### Mean nearest-neighbour distance and surface energy of films with (10-10) faces that contain carbon

The mean nearest-neighbour distance and surface energy listed here for 9 films with (10-10) faces that contain carbon are calculated values (PET-OMAD-S, UPET).

```
crystal         crystal structure    film  mean nearest-neighbour distance (Å)  surface energy (J/m²)
ZrHf2C3(10-10)              P-3m1   8.5 Å                                 2.19                  3.882
ZrHfC2(10-10)                R-3m   4.7 Å                                 2.15                  3.922
TaNb2C3(10-10)              P-3m1  10.9 Å                                 2.12                  3.447
TaNbC2(10-10)                R-3m   3.7 Å                                 2.09                  2.955
Hf2TiC3(10-10)              P-3m1   5.5 Å                                 2.08                  3.752
Ta2NbC3(10-10)              P-3m1   5.4 Å                                 2.05                  3.658
WC(10-10)                wurtzite  10.8 Å                                 2.01                  1.817
TaGeC2(10-10)              P6_3mc  14.1 Å                                 1.99                  1.754
MoSiC2(10-10)              P6_3mc   5.4 Å                                 1.85                  1.754
```

Crystals with a larger mean nearest-neighbour distance tend to have a higher surface energy. The tendency fails for TaNb2C3(10-10) compared with Hf2TiC3(10-10). Its mean nearest-neighbour distance is larger (2.12 Å against 2.08 Å), but its surface energy is lower (3.447 J/m² against 3.752 J/m²). The 3 crystals that contain hafnium have a mean surface energy of 3.852 J/m², the others one of 2.564 J/m².